The table below gives the density of states near the Fermi level and lattice parameter a for 11 crystals of space group P-6 that contain germanium, all of them calculated with r2SCAN in VASP 6.6.1.

```
crystal      DOS within 0.2 eV of the Fermi level (states/eV per atom)  a (Å)
Hf3Co3Si2Ge                                                       0.61   6.27
Ti3Co3Si2Ge                                                       0.68   6.04
Ni3Pd3Si2Ge                                                       0.25   6.15
Pd6SiGe2                                                          0.20   6.60
Pt6Si2Ge                                                          0.19   6.53
Ir6Si2Ge                                                          0.93   6.30
Pd3Pt3Si2Ge                                                       0.19   6.48
Pt6SiGe2                                                          0.19   6.64
Pd6Si2Ge                                                          0.20   6.55
Nb3Co3Si2Ge                                                       0.64   6.20
Ti3Co3SiGe2                                                       0.70   6.05
```

I observe a general tendency for the density of states near the Fermi level to be lower in crystals whose lattice parameter a is larger, with some exceptions. The trend breaks down for Ir6Si2Ge relative to Ni3Pd3Si2Ge. Its lattice parameter a is larger, at 6.30 Å against 6.15 Å, but its density of states near the Fermi level is higher, at 0.93 states/eV per atom against 0.25 states/eV per atom. I also find the opposite behaviour for Pd6SiGe2 and Pd3Pt3Si2Ge, where the larger lattice parameter a belongs to Pd6SiGe2 (6.60 Å, compared with 6.48 Å for Pd3Pt3Si2Ge) but the density of states near the Fermi level of Pd6SiGe2, 0.20 states/eV per atom, is higher than the 0.19 states/eV per atom obtained for Pd3Pt3Si2Ge. I find a mean density of states near the Fermi level of 0.21 states/eV per atom for the 4 crystals that contain palladium, and of 0.56 states/eV per atom for the rest.